For 19 crystals of space group P4/mmm, the formation energy and elastic constant C44 were calculated with MACE-MPA-0 in MACE 0.3.16 and are given below.

```
crystal	formation energy (eV/atom)	C44 (GPa)
Ca2ScAuO4	-2.26	6.3
LiAu2N	0.21	14.7
Al5Ni	-0.21	31.0
SrCaTa2O6	-2.97	32.5
Zr4Cu3Ir	-0.31	45.9
Ca2SnPbO6	-1.91	49.0
Co2PdIrSi8	-0.42	56.9
V13Co3	-0.09	60.9
ZrTi2MoN4	-1.36	64.2
HfTaSiC	-0.24	70.7
Ba2TaInO6	-2.76	72.3
Ta2CuW	0.02	78.3
Ta3Ru2W	-0.30	83.7
V6PdPt	-0.19	85.5
K2TaNbO6	-2.70	88.7
TiAlCu2	-0.21	96.7
TiRu2Ge	-0.56	97.8
AlCoCu2	-0.01	99.2
NbWSi4	-0.42	156.4
```

NbWSi4 marks the upper end of the elastic constant C44 range with 156.4 GPa, and Ca2ScAuO4 the lower end with 6.3 GPa. In this set, knowing the formation energy gives no useful indication of the elastic constant C44.